Table of computed density, lattice parameter c, density of states near the Fermi level and volume per atom for crystals of the CdI2 type

We report the density, lattice parameter c, density of states near the Fermi level and volume per atom of 14 crystals of the CdI2 type. Every value results from a calculation with PBE+D3(BJ) in GPAW.

```
crystal,density (g/cm³),c (Å),DOS within 0.2 eV of the Fermi level (states/eV per atom),volume per atom (Å³)
TiBr2,5.1,6.57,0.786,22.568
FeSe2,6.6,5.31,0.996,17.835
RhSe2,7.7,4.95,0.604,18.871
PdTe2,8.5,5.03,0.479,23.686
RuSe2,7.6,5.21,1.224,18.752
NbTe2,7.8,6.54,0.639,24.783
ZnSe2,6.3,4.72,0.659,19.497
VS2,4.0,5.60,0.687,16.010
PdS2,5.7,4.49,0.328,16.550
VO2,4.2,4.55,0.556,10.879
RhTe2,8.6,5.25,0.536,23.169
IrTe2,10.5,5.27,0.569,23.483
CoO2,5.1,4.34,0.823,9.929
TiS2,3.5,5.50,0.174,17.931
```

The density and the volume per atom follow a common trend: where the density is higher, the volume per atom is usually larger too. FeSe2 and TiBr2 illustrate a departure: the density is 6.6 g/cm³ for FeSe2 and 5.1 g/cm³ for TiBr2, but the volume per atom of FeSe2 (17.835 Å³) is smaller than that of TiBr2 (22.568 Å³). Another exception involves TiS2 and CoO2. Here CoO2 shows the higher density, 5.1 g/cm³ against 3.5 g/cm³, and nevertheless a smaller volume per atom, 9.929 Å³ against 17.931 Å³ for TiS2. Mean atomic mass in u divided by volume per atom in Å³, times 1.6605, gives the density in g/cm³. The 4 crystals that contain tellurium have a mean density of 8.8 g/cm³, and the remaining ones a mean density of 5.6 g/cm³.